**Values of band gap, formation energy and mean nearest-neighbour distance obtained for crystals of space group P3m1**

Calculations with PBE+D3 in GPAW gave the band gap, formation energy and mean nearest-neighbour distance of 8 crystals of space group P3m1, which are collected in the table below. The mean atomic mass given in the table was not a result of the calculations but followed from the chemical formula.

| crystal | band gap (eV) | formation energy (eV/atom) | mean nearest-neighbour distance (Å) | mean atomic mass (u) |
|---|---|---|---|---|
| CdIBr | 2.134 | -0.934 | 2.8893 | 106.40 |
| Al2BiAs | 0.000 | -0.130 | 2.5695 | 84.47 |
| AlIn2As3 | 0.163 | -0.305 | 2.5544 | 80.23 |
| Al2SbAs | 0.538 | -0.278 | 2.5406 | 62.66 |
| Ga4Te3S | 0.487 | -0.414 | 2.5326 | 86.72 |
| Ga3SbP2 | 0.000 | -0.277 | 2.4278 | 65.48 |
| Al2AsP | 1.603 | -0.548 | 2.4068 | 39.96 |
| Be2CdHgS4 | 1.186 | -0.659 | 2.2072 | 57.41 |

No crystal in the table exceeded CdIBr in mean nearest-neighbour distance (2.8893 Å), and none fell below Be2CdHgS4 (2.2072 Å). The mean atomic mass and the mean nearest-neighbour distance generally rose together: a higher mean atomic mass mostly went with a larger mean nearest-neighbour distance. This tendency did not hold for Ga4Te3S and AlIn2As3. Although Ga4Te3S had the higher mean atomic mass (86.72 u against 80.23 u), its mean nearest-neighbour distance of 2.5326 Å was smaller than the 2.5544 Å of AlIn2As3.